# Table: surface energy, mean nearest-neighbour distance and minimum direct gap, films with (100) faces

The table lists surface energy, mean nearest-neighbour distance and minimum direct gap for 11 films with (100) faces, all calculated with PBE in VASP.

| crystal | crystal structure | film | surface energy (J/m²) | mean nearest-neighbour distance (Å) | minimum direct gap (eV) |
|---|---|---|---|---|---|
| SiO2(100) | P4_12_12 | 5.1 Å | 0.653 | 1.64 | 5.7 |
| CsClO3(100) | Pmn2_1 | 13.1 Å | 0.121 | 1.85 | 5.3 |
| YAlGaN3(100) | P2_1 | 10.2 Å | 1.577 | 1.94 | 1.9 |
| HfO2(100) | P4_2/nmc | 9.0 Å | 1.435 | 2.06 | 3.3 |
| ScInO3(100) | C2/m | 11.6 Å | 0.813 | 2.07 | 2.1 |
| YScN2(100) | P4/nmm | 6.7 Å | 2.016 | 2.16 | 1.0 |
| YSc4N5(100) | C2/m | 18.8 Å | 2.795 | 2.18 | 0.3 |
| Zn3Cd2TeSe4(100) | Imm2 | 6.3 Å | 0.279 | 2.53 | 1.5 |
| Cd3Hg2Te4Se(100) | I-4m2 | 4.6 Å | 0.135 | 2.74 | 1.4 |
| SnPbTeS(100) | Pmmn | 8.7 Å | 0.179 | 2.76 | 0.5 |
| Na5SrCaP3(100) | I-4m2 | 5.0 Å | 0.328 | 2.84 | 0.7 |

In crystals whose minimum direct gap is larger, the mean nearest-neighbour distance is mostly smaller. The trend fails for Zn3Cd2TeSe4(100) and YScN2(100). Although the minimum direct gap of Zn3Cd2TeSe4(100) is larger (1.5 eV, against 1.0 eV), its mean nearest-neighbour distance is larger, at 2.53 Å against 2.16 Å. Cd3Hg2Te4Se(100) and YSc4N5(100) also go against the trend. Cd3Hg2Te4Se(100) has the larger minimum direct gap (1.4 eV against 0.3 eV), yet its mean nearest-neighbour distance is larger (2.74 Å against 2.18 Å).